This section looks at 9 crystals of space group Im-3m. For each of them, the density and mean nearest-neighbour distance were calculated with AM05, using SIESTA 5.4.2.

```
crystal   density (g/cm³)  mean nearest-neighbour distance (Å)
In4Ni3Ag             9.51                                 2.76
Sc4CuAu3             9.51                                 2.87
LiZn3Ag4             8.84                                 2.69
Li3ZnAg4             7.24                                 2.68
Cs3KAu4              7.08                                 3.60
Sc4Cu3Au             6.90                                 2.81
CsK3Au4              6.81                                 3.45
Cs4I3Br              4.44                                 3.92
Cs4IBr3              4.41                                 3.80
```

Cs4I3Br has the largest mean nearest-neighbour distance in the table (3.92 Å), while the smallest mean nearest-neighbour distance belongs to Li3ZnAg4 (2.68 Å). On the whole, the density tends to be lower where the mean nearest-neighbour distance is larger. Sc4CuAu3 and Li3ZnAg4 go against this tendency. Sc4CuAu3 has the larger mean nearest-neighbour distance of the two (2.87 Å against 2.68 Å), but its density (9.51 g/cm³) is higher than that of Li3ZnAg4 (7.24 g/cm³).